**Maximum zone-centre phonon frequency without LO shift and formation energy across crystals that contain magnesium**

I ran PET-MAD-S 1.6 calculations in UPET on 14 crystals that contain magnesium, and the table below collects their maximum zone-centre phonon frequency without LO shift and formation energy.

\begin{tabular}{lrrr}
\hline
crystal & structure & max. phonon at Γ, no LO shift (cm⁻¹) & formation energy (eV/atom) \\
\hline
Mg4H7F & Amm2 & 1514.5 & -0.69 \\
MgZrN2 & Ima2 & 793.2 & -1.09 \\
Mg2MoC2F & P-6m2 & 706.8 & -0.84 \\
LiMgF3 & Cmcm & 539.4 & -3.51 \\
SrMgF4 & P4/mmm & 427.8 & -3.88 \\
Mg6TeSe3S2 & P3m1 & 390.9 & -1.45 \\
MgCuAsCl & I-4m2 & 357.8 & -0.57 \\
Mg2GaAgS4 & I-42m & 350.6 & -1.17 \\
MgCdS2 & P3m1 & 332.1 & -1.25 \\
MgZn3HgSe5 & R3m & 321.4 & -0.84 \\
Mg2Zn3CdTe6 & P3m1 & 294.6 & -0.74 \\
LaMg2Te3F & P-6m2 & 279.1 & -1.92 \\
MgPtSe2 & C2/m & 256.4 & -0.80 \\
MgPb3Te2Se2 & R3m & 219.7 & -0.72 \\
\hline
\end{tabular}

The maximum zone-centre phonon frequency without LO shift does not follow the formation energy in any clear way here. The crystals that contain fluorine, 5 in number, average 693.5 cm⁻¹ in maximum zone-centre phonon frequency without LO shift, while the rest average 368.5 cm⁻¹. I find the highest maximum zone-centre phonon frequency without LO shift for Mg4H7F (1514.5 cm⁻¹) and the lowest for MgPb3Te2Se2 (219.7 cm⁻¹).

Caveat: calculations of this kind say nothing about whether all of these crystals can be made, and some have only been described on paper.